## Crystals that contain antimony: densities of states near the Fermi level

The table below lists the densities of states near the Fermi level of 10 crystals that contain antimony, calculated with LDA in GPAW. The crystal structures were relaxed beforehand with PBEsol, a different method from the one used for these values. The column with the mean atomic mass needs no calculation, since the formula fixes it.

| crystal | DOS within 0.2 eV of the Fermi level (states/eV per atom) | mean atomic mass (u) |
|---|---|---|
| Li2Cd2SbN (R3m) | 0.201 | 62.4 |
| Ga3Sb2N (I-4m2) | 0.328 | 77.8 |
| SrLi3AuSb2 (R3m) | 0.073 | 78.4 |
| GaInSbP (R3m) | 0.154 | 84.3 |
| BiSbS3 (C2/m) | 0.219 | 85.4 |
| ScSbTe2S (Cm) | 0.229 | 90.8 |
| SrCu3AuSb2 (R3m) | 0.285 | 102.7 |
| WSbAs3 (R-3c) | 0.490 | 106.1 |
| In2Ag2Sb (Cm) | 0.372 | 113.4 |
| Sb2Te3 (Immm) | 0.628 | 125.3 |

Of all entries, Sb2Te3 has the highest density of states near the Fermi level (0.628 states/eV per atom), while SrLi3AuSb2 has the lowest (0.073 states/eV per atom). The density of states near the Fermi level and the mean atomic mass broadly follow each other in this table: where one is higher, the other is mostly higher. An example that does not fit is Ga3Sb2N, whose density of states near the Fermi level (0.328 states/eV per atom) is higher than that of BiSbS3 (0.219 states/eV per atom), although its mean atomic mass (77.8 u) is lower than that of BiSbS3 (85.4 u).